### Calculated density, density of states near the Fermi level and volume per atom of crystals that contain ruthenium

The table lists the density, density of states near the Fermi level and volume per atom of 11 crystals that contain ruthenium, calculated with r2SCAN in VASP. The mean atomic mass was obtained from the formula of each crystal, not calculated.

<table>
<tr><th>crystal</th><th>structure</th><th>density (g/cm³)</th><th>DOS within 0.2 eV of the Fermi level (states/eV per atom)</th><th>mean atomic mass (u)</th><th>volume per atom (Å³)</th></tr>
<tr><td>TiRu5W4</td><td>P4/mmm</td><td>14.526</td><td>0.8</td><td>128.86</td><td>14.7</td></tr>
<tr><td>AgRu</td><td>R-3m</td><td>11.388</td><td>1.3</td><td>104.47</td><td>15.2</td></tr>
<tr><td>Ru4AsP</td><td>P4mm</td><td>9.954</td><td>1.0</td><td>85.03</td><td>14.2</td></tr>
<tr><td>TaAl2Ru</td><td>I-4m2</td><td>9.232</td><td>0.4</td><td>84.00</td><td>15.1</td></tr>
<tr><td>NbAlRhRu</td><td>P4mm</td><td>9.245</td><td>0.6</td><td>80.97</td><td>14.5</td></tr>
<tr><td>HfNiRuSi2</td><td>Cccm</td><td>9.141</td><td>0.4</td><td>78.88</td><td>14.3</td></tr>
<tr><td>Ti2Al3PtRu4</td><td>R3m</td><td>9.288</td><td>0.3</td><td>77.60</td><td>13.9</td></tr>
<tr><td>Ru2SiGe</td><td>P4/mmm</td><td>9.648</td><td>0.2</td><td>75.71</td><td>13.0</td></tr>
<tr><td>Ti2Al2RhRu3</td><td>P4/mmm</td><td>8.267</td><td>0.3</td><td>69.48</td><td>14.0</td></tr>
<tr><td>YRu2Si2</td><td>I4/mmm</td><td>6.948</td><td>0.5</td><td>69.44</td><td>16.6</td></tr>
<tr><td>RuB2</td><td>P6_3/mmc</td><td>7.642</td><td>0.3</td><td>40.90</td><td>8.9</td></tr>
</table>

The volume per atom is largest for YRu2Si2, at 16.6 Å³, and smallest for RuB2, at 8.9 Å³. Crystals with a larger volume per atom tend to have a higher density of states near the Fermi level as well. Exceptions exist. One is TaAl2Ru, whose volume per atom of 15.1 Å³ is larger than the 14.2 Å³ of Ru4AsP, while its density of states near the Fermi level of 0.4 states/eV per atom is lower than the 1.0 states/eV per atom of Ru4AsP.